Crystals that contain antimony: volume per atom and density

Using r2SCAN in the unnamed plane-wave code, the volume per atom and density were calculated for 9 crystals that contain antimony, and the results are tabulated below. The mean atomic mass is fixed by the formula and does not depend on the calculations.

| crystal | volume per atom (Å³) | mean atomic mass (u) | density (g/cm³) |
|---|---|---|---|
| Al4SbN3 (Cm) | 14.860 | 34 | 3.80 |
| NiSbS (P2_13) | 17.408 | 71 | 6.76 |
| GaInSbN (Pmc2_1) | 21.216 | 80 | 6.27 |
| Mg6AuSb (Amm2) | 21.841 | 58 | 4.41 |
| In4SbP2N (Cm) | 24.689 | 82 | 5.52 |
| GaInSbP (P222_1) | 27.172 | 84 | 5.15 |
| GaInSbAs (P222_1) | 28.680 | 95 | 5.52 |
| GeSb2Te4 (I-4m2) | 31.805 | 118 | 6.16 |
| BiSb (P2/m) | 34.439 | 165 | 7.97 |

As a tendency, a larger volume per atom goes with a higher mean atomic mass. For Mg6AuSb and NiSbS the order is different: Mg6AuSb has the larger volume per atom (21.841 Å³ versus 17.408 Å³), while its mean atomic mass (58 u) is lower than that of NiSbS (71 u). BiSb has the largest volume per atom (34.439 Å³), while Al4SbN3 has the smallest volume per atom (14.860 Å³).